### Computed band gaps for selected crystals that contain selenium

We calculated the band gaps for 11 crystals that contain selenium with LDA in VASP 6.6.1. The results are given in the table. The structures used here had first been relaxed with a different method, r2SCAN. The mean atomic mass in the table was not a result of the calculations but followed directly from the formula.

| crystal | structure | band gap (eV) | mean atomic mass (u) |
|---|---|---|---|
| Tl2SeBr6 | Fm-3m | 1.465 | 107.46 |
| Pb2SeS | P3m1 | 1.117 | 131.36 |
| LuAgSeS | I4_1md | 0.557 | 98.47 |
| BeCd4Te3Se2 | Cm | 0.432 | 99.94 |
| Cd3Te2Se | Imm2 | 0.284 | 111.90 |
| ZnCu2GeSe2S2 | Pmn2_1 | 0.229 | 60.90 |
| In2SeS | P4/mmm | 0.000 | 85.17 |
| CdPb2Te2Se | I4mm | 0.000 | 143.50 |
| CsSe2O6 | Fd-3m | 0.000 | 42.98 |
| TeSe3 | Fmmm | 0.000 | 91.13 |
| Hg2SeS | R-3m | 0.000 | 128.05 |

In this table, the mean atomic mass and the band gap showed no clear relation to each other.